The work function and density of states near the Fermi level shown for these 11 films with (001) faces are calculated values, obtained with r2SCAN+D3(BJ) in VASP. All geometries had first been relaxed with PBEsol, a different method from the one used here.

```
crystal         crystal structure                     film  work function (eV)  DOS within 0.2 eV of the Fermi level (states/eV per atom)
Sr4AuHgC2(001)                  –  10 Å, Hg at the surface                2.84                                                      1.041
Mg2Ag(001)                 I4/mmm                   10.1 Å                3.42                                                      0.296
Sr5Si8Ge2(001)                  –   8 Å, Ge at the surface                3.67                                                      0.614
Sr2AuC(001)                     –  10 Å, Au at the surface                2.85                                                      0.865
LiAlSi(001)                P4/nmm                   19.9 Å                3.08                                                      0.107
LaC2(001)                  I4/mmm                   16.3 Å                3.98                                                      0.356
CaSi(001)                    Cmcm                    3.9 Å                2.83                                                      1.145
MgAgSn(001)                     –  10 Å, Sn at the surface                3.85                                                      0.326
Sr4AuAsC2(001)                  –  10 Å, As at the surface                2.74                                                      0.919
MgAlAg(001)                     –  10 Å, Al at the surface                3.93                                                      0.277
MgAg2(001)                      –  10 Å, Ag at the surface                4.18                                                      0.291
```

Crystals with a higher density of states near the Fermi level tend to have a smaller work function. One pair that goes against it is LaC2(001) and LiAlSi(001). Although LaC2(001) has the higher density of states near the Fermi level, 0.356 states/eV per atom compared with 0.107 states/eV per atom, its work function of 3.98 eV is larger than the 3.08 eV of LiAlSi(001). At the top stands CaSi(001), whose density of states near the Fermi level of 1.145 states/eV per atom is the highest in the table. At the other end lies LiAlSi(001), at 0.107 states/eV per atom.